**Crystals that contain gallium and their elastic constant C33, longitudinal speed of sound and elastic constant C12**

For 10 crystals that contain gallium, the elastic constant C33, longitudinal speed of sound and elastic constant C12 were calculated with PET-OMat-S using UPET and are given below.

| crystal | structure | C33 (GPa) | longitudinal speed of sound (km/s) | C12 (GPa) |
|---|---|---|---|---|
| GaBP2 | P-4m2 | 209 | 7.54 | 39 |
| Al3Ga2As4P | R3m | 137 | 5.52 | 40 |
| Sr3GaN3 | P6_3/m | 114 | 4.94 | 28 |
| AgGaS2 | I-42d | 72 | 4.39 | 53 |
| Ga5As4N | R3m | 147 | 4.57 | 57 |
| Cs2RbGa9 | I-4m2 | 63 | 3.36 | 10 |
| GaP | wurtzite | 174 | 5.92 | 52 |
| Ga5SbAs2P2 | I-4m2 | 96 | 4.84 | 21 |
| Hf6Ga2W | P-62m | 125 | 3.61 | 83 |
| Al5Ga2N7 | R3m | 408 | 9.21 | 105 |

A higher elastic constant C33 is in general accompanied by a higher longitudinal speed of sound. The tendency is not followed by Ga5As4N and Sr3GaN3. Although the elastic constant C33 of Ga5As4N is higher (147 GPa against 114 GPa), its longitudinal speed of sound is lower than that of Sr3GaN3 (4.57 km/s against 4.94 km/s). With 9.21 km/s, the longitudinal speed of sound of Al5Ga2N7 is the highest in the table. That of Cs2RbGa9, 3.36 km/s, is the lowest.